Crystals of space group R3m: maximum zone-centre phonon frequency without LO shift and volume per atom

Calculations with PBE+D3(BJ) in GPAW 26.7.0 gave the maximum zone-centre phonon frequency without LO shift and volume per atom shown here for 9 crystals of space group R3m.

| crystal | max. phonon at Γ, no LO shift (cm⁻¹) | volume per atom (Å³) |
|---|---|---|
| ZnSnN2 | 623 | 13.6 |
| SiPbP2 | 536 | 25.4 |
| Zn2PBr | 356 | 23.3 |
| Cd2PI | 299 | 31.0 |
| In2SeS | 263 | 27.5 |
| As2Te2S | 230 | 23.9 |
| Cd2AsI | 209 | 32.8 |
| Cd2AsCl | 197 | 29.0 |
| BiSbTe2S | 195 | 29.5 |

The highest maximum zone-centre phonon frequency without LO shift in the table belongs to ZnSnN2 (623 cm⁻¹), the lowest maximum zone-centre phonon frequency without LO shift to BiSbTe2S (195 cm⁻¹). The table shows a tendency for the maximum zone-centre phonon frequency without LO shift to be lower in crystals whose volume per atom is larger. The tendency does not hold in every case. Compare Cd2PI and As2Te2S: the former has the larger volume per atom (31.0 Å³ against 23.9 Å³), but its maximum zone-centre phonon frequency without LO shift is higher (299 cm⁻¹ against 230 cm⁻¹). Splitting the table into the 3 crystals that contain arsenic and the rest gives a mean maximum zone-centre phonon frequency without LO shift of 212 cm⁻¹ for the first group and 379 cm⁻¹ for the second.